## Computed values of volume per atom and density for crystals of two elements

The table lists the volume per atom and density of 8 crystals of two elements, calculated with PBE in the unnamed plane-wave code.

```
crystal    structure  volume per atom (Å³)  density (g/cm³)
Zr2Mo    cubic Laves                 20.52            7.510
SnO2            Pnnm                 12.58            6.631
MoSi2             P1                 14.46            5.823
SnO           Cmc2_1                 19.21            5.822
AgCl     zinc blende                 27.80            4.280
PdCl4           Pnnm                 27.54            2.993
Ca3Fe     Cu3Au type                 30.93            2.363
Ca3Mn     Cu3Au type                 33.37            2.179
```

On the whole, a larger volume per atom goes with a lower density. Zr2Mo and MoSi2 depart from this pattern. The volume per atom is larger for Zr2Mo (20.52 Å³) than for MoSi2 (14.46 Å³), yet the density of Zr2Mo, at 7.510 g/cm³, is higher than the 5.823 g/cm³ found for MoSi2. In Zr2Mo each atom occupies more space than in MoSi2, yet Zr2Mo is denser. The reason is the heavier average atom, 92.80 u as against 50.71 u. The largest volume per atom in the table belongs to Ca3Mn, the smallest volume per atom to SnO2.

PBE usually gives volumes slightly larger than measured, and hence densities slightly too low.